This table covers 8 crystals of space group I4/mmm that contain oxygen and gives band gap and lattice parameter a for each. The values come from TM calculations run in VASP.

| crystal | band gap (eV) | a (Å) |
|---|---|---|
| Sr2VO4 | 0.0 | 3.8117 |
| Zr2N2O | 1.7 | 4.0101 |
| Hf2N2O | 2.0 | 3.9798 |
| Ti2N2O | 0.8 | 3.7851 |
| Ca2VO4 | 0.0 | 3.7302 |
| Ba2SnO4 | 2.9 | 4.1694 |
| Sr3Ga2O6 | 1.2 | 3.8722 |
| VPb2O4 | 0.0 | 3.8163 |

Crystals with a larger band gap tend to have a larger lattice parameter a. Ti2N2O breaks the tendency. With 0.8 eV, its band gap is larger than the 0.0 eV of VPb2O4. Its lattice parameter a of 3.7851 Å is smaller than the 3.8163 Å of VPb2O4. Averaged over the 3 crystals that contain vanadium, the band gap is 0.0 eV. Over all other crystals it is 1.7 eV.